All values in this table were calculated with PBE, using VASP. It covers the change in volume per atom, density of states near the Fermi level and distance to the site's neighbours of 11 point defects in crystals that contain nitrogen.

| crystal | crystal structure | defect | change in volume (%) | DOS within 0.4 eV of the Fermi level (states/eV per atom) | mean distance to neighbours (Å) |
|---|---|---|---|---|---|
| LaNiBN | P4/nmm | Zn-doped, cell of 32 atoms | 1.2 | 0.5 | 2.2428 |
| HfTiN2 | P3m1 | Zr-doped, cell of 48 atoms | 0.2 | 0.4 | 2.2711 |
| ZrHfTiN3 | P3m1 | Bi-doped, cell of 24 atoms | 3.5 | 0.4 | 2.4148 |
| Hf4CN3 | Pm-3m | 12.5% P | 1.6 | 0.3 | 2.4325 |
| ZrHf3N4 | P4/mmm | Ta-doped, cell of 32 atoms | −0.8 | 0.3 | 2.2454 |
| Hf2Ti2AlN3 | P6_3/mmc | 8.33% Zr | 0.2 | 0.3 | 2.2745 |
| Zr2Hf2C3N | C2/m | 12.5% Nb, +0.8% biaxial strain in the (10-10) plane | −0.4 | 0.2 | 2.2964 |
| ScN | rock salt | W-doped, cell of 32 atoms | −1.6 | 0.2 | 2.1547 |
| Ga3AsPN | P3m1 | Se-doped, cell of 24 atoms | 2.7 | 0.1 | 2.5224 |
| Al2Ga2AsN3 | P3m1 | Zn-doped, cell of 32 atoms | −0.8 | 0.1 | 2.0808 |
| Ga2PN | P3m1 | S-doped, cell of 36 atoms | 4.0 | 0.1 | 2.4880 |

The change in volume per atom ranged from −1.6 % for W-doped ScN to 4.0 % for S-doped Ga2PN. As a rule, where the distance to the site's neighbours was larger, the change in volume per atom was larger too. Against the tendency, Zr2Hf2C3N with 12.5% Nb shows a larger distance to the site's neighbours than Zn-doped LaNiBN (2.2964 Å vs. 2.2428 Å), while its change in volume per atom is smaller (−0.4 % vs. 1.2 %).